For 6 crystals of space group P3m1 that contain silver, the table gives the band gap and lattice parameter a as calculated with rev-vdW-DF2 in CP2K.

\begin{tabular}{lrr}
\hline
crystal & band gap (eV) & a (Å) \\
\hline
InCuAg2 & 0.0 & 3.03 \\
Ag2PbAsI & 0.5 & 4.50 \\
Ag2PbBiI & 0.3 & 4.72 \\
CuAgSnBi & 0.0 & 4.44 \\
Ag2PbPI & 0.7 & 4.40 \\
Ag2PbSbI & 0.4 & 4.66 \\
\hline
\end{tabular}

In this table, no clear link between the lattice parameter a and the band gap can be seen. Take CuAgSnBi (lattice parameter a 4.44 Å, band gap 0.0 eV) and Ag2PbPI (lattice parameter a 4.40 Å, band gap 0.7 eV): nearly the same lattice parameter a, but clearly different band gap. The lattice parameter a ranges from 3.03 Å for InCuAg2 to 4.72 Å for Ag2PbBiI. For Ag2PbPI 4.40 Å, Ag2PbAsI 4.50 Å, Ag2PbSbI 4.66 Å, Ag2PbBiI 4.72 Å, where a single element moves down its group, the lattice parameter a rises every time.